For 9 crystals that contain zinc, volume per atom and band gap as calculated with LDA using SIESTA 5.4.2.

```
crystal           volume per atom (Å³)  band gap (eV)
MgZnBr3Cl (P-1)                 23.757           3.61
Zn5Se2S3 (R3m)                  20.230           1.59
Sc2ZnSi (P4/mmm)                16.919           0.00
ZnNi (P4/mmm)                   11.016           0.00
ZnHg4S5 (I-4m2)                 23.561           0.00
ZnSnSb2 (R3m)                   30.785           0.00
Zn2SnPb2S5 (R3m)                20.814           0.00
ZnCd3Se4 (Pm)                   26.071           0.69
ZnCdWMoO8 (P2)                  11.267           2.37
```

The largest volume per atom belongs to ZnSnSb2 at 30.785 Å³, the smallest volume per atom to ZnNi at 11.016 Å³. In this table, band gap does not follow volume per atom in any clear way.